The density of states near the Fermi level and Fermi velocity of 15 crystals of three elements were calculated with RPBE. The program was SIESTA. The results are in the table. All structures were first relaxed. This was done with PBEsol. The mean atomic mass is not a calculated result. It follows from the formula.

```
crystal  structure  mean atomic mass (u)  DOS within 0.2 eV of the Fermi level (states/eV per atom)  mean Fermi velocity (×10⁵ m/s)
AlCo2Rh       R-3m                 61.94                                                      1.185                           2.440
ZrMoN2       P-6m2                 53.80                                                      0.528                           2.553
Fe2CoNi       P2/m                 57.33                                                      0.876                           2.876
CoNiPt2       P2/m                126.95                                                      1.209                           3.020
Co2NiRh       R-3m                 69.87                                                      1.246                           3.039
Fe2CoPd       Pmmm                 69.26                                                      0.977                           3.042
Mn2AlCu       Pmmm                 50.10                                                      0.753                           3.323
TiNbRu2     P4/mmm                 85.73                                                      0.751                           3.485
MnAl2Ru     P4/mmm                 52.49                                                      0.561                           3.536
MnInNi2    Heusler                 71.79                                                      0.661                           4.672
AlNiCu        P3m1                 49.74                                                      0.546                           4.816
NiIrSi2       Pmm2                 76.77                                                      0.285                           5.404
NaMoO2        R-3m                 37.73                                                      0.272                           6.445
Cu2AgSn      P-6m2                 88.42                                                      0.338                           8.983
CuAuSn2      P-3m1                124.48                                                      0.319                          11.797
```

As a rule, the Fermi velocity is lower in the crystals whose density of states near the Fermi level is higher. The rule is not strict. Mn2AlCu has a higher density of states near the Fermi level than ZrMoN2 (0.753 states/eV per atom against 0.528 states/eV per atom). Yet its Fermi velocity is higher: 3.323 ×10⁵ m/s against 2.553 ×10⁵ m/s. Take the 4 crystals that contain copper. Their Fermi velocity is 7.230 ×10⁵ m/s on average. The remaining crystals average 3.683 ×10⁵ m/s. Of all the crystals, CuAuSn2 has the highest Fermi velocity. It is 11.797 ×10⁵ m/s. At the other end stands AlCo2Rh, with 2.440 ×10⁵ m/s.